Each row is one of 16 crystals with the hcp structure. The columns hold bulk modulus and lattice parameter c. The values come from PET-OMat-S calculations run in UPET.

| crystal | bulk modulus (GPa) | c (Å) |
|---|---|---|
| Re | 331 | 4.4752 |
| Ru | 295 | 4.2887 |
| Pt | 247 | 4.6576 |
| Co | 151 | 4.0110 |
| Cu | 143 | 4.1904 |
| Au | 132 | 4.8825 |
| Be | 120 | 3.5555 |
| Ti | 108 | 4.6572 |
| Hf | 106 | 5.0583 |
| Al | 76 | 4.7858 |
| Sc | 50 | 5.1405 |
| Mg | 31 | 5.1629 |
| Gd | 30 | 5.7581 |
| Tl | 28 | 5.5814 |
| Li | 13 | 4.9469 |
| Rb | 3 | 8.2319 |

- A higher bulk modulus tends to go with a smaller lattice parameter c.
- Re and Be are one exception to this. The bulk modulus of Re is higher (331 GPa against 120 GPa). Its lattice parameter c is larger (4.4752 Å against 3.5555 Å).
- Mg and Li are a further exception. Mg has the higher bulk modulus, at 31 GPa against 13 GPa. Its lattice parameter c is still larger, at 5.1629 Å against 4.9469 Å.
- The bulk modulus ranges from 3 GPa for Rb to 331 GPa for Re.